### Point defects in crystals that contain gallium: distance to the site's neighbours and density of states near the Fermi level

For 6 point defects in crystals that contain gallium, the distance to the site's neighbours and density of states near the Fermi level below were calculated with PBE+D3(BJ) in GPAW 26.7.0.

```
crystal,crystal structure,defect,mean distance to neighbours (Å),DOS within 0.4 eV of the Fermi level (states/eV per atom)
GaCuSb2Te5,P3m1,"Bi-doped, cell of 36 atoms",3.02,0.38
GaTe,P6_3/mmc,"Cd-doped, cell of 32 atoms",2.72,0.11
Ga3InTe4,P3m1,"Zn-doped, cell of 32 atoms",2.63,0.11
GaSbTe3,R3m,25% Pb,3.09,0.42
GaSbTeSe2,R3m,"Pb-doped, cell of 35 atoms",3.02,0.19
GaInAsN,Pmm2,"25% Si, −2% biaxial strain in the (100) plane",2.42,0.17
```

The distance to the site's neighbours tends to be larger where the density of states near the Fermi level is higher. Compare GaInAsN with 25% Si and Cd-doped GaTe: the density of states near the Fermi level is 0.17 states/eV per atom against 0.11 states/eV per atom, the distance to the site's neighbours 2.42 Å against 2.72 Å, so GaInAsN with 25% Si combines a higher density of states near the Fermi level with a distance to the site's neighbours that is smaller.